Using UPET, the bulk modulus, maximum zone-centre phonon frequency without LO shift and formation energy were calculated at the PET-OMat-S+D3(BJ) level for 20 crystals that contain aluminium, and the values are summarised in the following table.

| crystal | structure | bulk modulus (GPa) | max. phonon at Γ, no LO shift (cm⁻¹) | formation energy (eV/atom) |
|---|---|---|---|---|
| Sc4Al2GaN7 | R3m | 219.33 | 710 | -1.594 |
| YAlGa2N4 | I-4 | 158.01 | 640 | -0.992 |
| InAlN2 | P-4m2 | 160.23 | 630 | -0.731 |
| Al4TeSeS2 | P3m1 | 30.43 | 464 | -0.638 |
| Al4SeC2S | I-4 | 112.19 | 763 | -0.531 |
| Al2AsP | Cm | 81.32 | 435 | -0.491 |
| AlGa2P2N | Cm | 100.00 | 667 | -0.477 |
| Al2TeSe | Cm | 25.81 | 446 | -0.449 |
| Al4As3P | P-43m | 76.04 | 404 | -0.448 |
| Al2TeSe | R3m | 27.44 | 443 | -0.435 |
| AlGa2As2P | Imm2 | 73.40 | 425 | -0.373 |
| AlGa4In2P7 | Imm2 | 77.08 | 448 | -0.351 |
| Al4B3P7 | Cm | 110.99 | 717 | -0.346 |
| AlGa4As4P | Cm | 69.88 | 369 | -0.333 |
| Al2In3SbP4 | Cm | 64.90 | 426 | -0.250 |
| Al2In5As6P | Imm2 | 59.95 | 357 | -0.224 |
| AlB2AsP2 | Imm2 | 118.11 | 711 | -0.175 |
| AlGa4InSb6 | R3 | 48.36 | 310 | -0.062 |
| Al3Ga2InSb6 | Pm | 50.49 | 326 | -0.056 |
| AlGaInSb3 | Cm | 47.09 | 321 | -0.043 |

A higher maximum zone-centre phonon frequency without LO shift is, on the whole, accompanied by a higher bulk modulus. This tendency is not without exceptions. Al4TeSeS2 has a higher maximum zone-centre phonon frequency without LO shift than Al4As3P (464 cm⁻¹ against 404 cm⁻¹), yet its bulk modulus is lower (30.43 GPa against 76.04 GPa). At 219.33 GPa, the bulk modulus of Sc4Al2GaN7 is the highest in the set. The lowest value, 25.81 GPa, belongs to Al2TeSe (Cm). The mean bulk modulus is 159.39 GPa for the 4 crystals that contain nitrogen and 67.09 GPa for those that do not.